For each of 15 point defects in crystals that contain arsenic, the table shows the change in volume per atom and distance to the site's neighbours. These are calculated values (PBE+D3, CP2K).

| crystal | crystal structure | defect | change in volume (%) | mean distance to neighbours (Å) |
|---|---|---|---|---|
| BaCd2As2 | P-3m1 | 25% Al | -1.6 | 2.688 |
| AlGa3Sb2As2 | P-4m2 | 16.7% Zn | -0.9 | 2.492 |
| Al2AsP | R3m | Se-doped, +1.5% biaxial strain in the (0001) plane, cell of 28 atoms | -0.3 | 2.551 |
| Al3Ga2As5 | R3m | Si-doped, cell of 30 atoms | 0.0 | 2.426 |
| In2AsP | C222 | S-doped, +1% biaxial strain in the (110) plane, cell of 32 atoms | 0.1 | 2.679 |
| Al3SbAs2 | P3m1 | Te-doped, cell of 24 atoms | 0.4 | 2.713 |
| AlIn2Sb2As | Imm2 | 10% Se, −4.5% biaxial strain in the (001) plane | 0.4 | 2.748 |
| InAs | zinc blende | 25% Ge | 0.5 | 2.646 |
| GaInSbAs | Pmm2 | 12.5% Cd, −1.5% biaxial strain in the (001) plane | 0.6 | 2.709 |
| Ga3Sb2As | I-4m2 | Sn-doped, cell of 30 atoms | 1.3 | 2.666 |
| Al7As6P | Imm2 | Cd-doped, cell of 28 atoms | 1.4 | 2.584 |
| Al2In2Sb2AsP | Pmm2 | 12.5% Sn | 2.1 | 2.781 |
| Al4AsN3 | P-43m | P-doped, cell of 32 atoms | 3.3 | 2.375 |
| AlBAs2 | R3m | Ge-doped, cell of 28 atoms | 4.2 | 2.563 |
| Al4AsP3 | Amm2 | 25% Pb | 10.1 | 2.700 |

In this set, the distance to the site's neighbours and the change in volume per atom seem to vary independently of each other. Te-doped Al3SbAs2 and Al4AsP3 with 25% Pb are almost level in distance to the site's neighbours, at 2.713 Å and 2.700 Å. In change in volume per atom they are well apart, at 0.4 % and 10.1 %. By change in volume per atom, Al4AsP3 with 25% Pb comes out on top with 10.1 % and BaCd2As2 with 25% Al at the bottom with -1.6 %.